Table of mean nearest-neighbour distance, maximum zone-centre phonon frequency without LO shift and elastic constant C11 for crystals that contain vanadium

Calculated with SevenNet-0 in SevenNet, the mean nearest-neighbour distance, maximum zone-centre phonon frequency without LO shift and elastic constant C11 of 9 crystals that contain vanadium are collected in the table below.

| crystal | structure | mean nearest-neighbour distance (Å) | max. phonon at Γ, no LO shift (cm⁻¹) | C11 (GPa) |
|---|---|---|---|---|
| Ta2VN3 | P-62m | 2.01 | 622 | 213.32 |
| HfTaVC2 | R3m | 2.16 | 671 | 349.53 |
| TaVN2 | P3m1 | 2.01 | 508 | 188.53 |
| VCr2Sn | Heusler | 2.64 | 199 | 227.09 |
| Hf2Ti2VN5 | R3m | 2.16 | 538 | 352.56 |
| Sm2NbVO8 | I-4 | 1.92 | 785 | 192.41 |
| VMo2N | P6_3/mmc | 2.29 | 515 | 418.40 |
| HfV3N4 | P4/mmm | 2.03 | 611 | 340.60 |
| Ce2NbVO8 | I-4 | 1.97 | 736 | 132.79 |

As a rule, a higher elastic constant C11 goes with a larger mean nearest-neighbour distance in this table, though not in every case. Compared with VCr2Sn, Hf2Ti2VN5 has the higher elastic constant C11 (352.56 GPa against 227.09 GPa), yet its mean nearest-neighbour distance, at 2.16 Å against 2.64 Å, is smaller. The highest elastic constant C11 in the table belongs to VMo2N (418.40 GPa), the lowest to Ce2NbVO8 (132.79 GPa).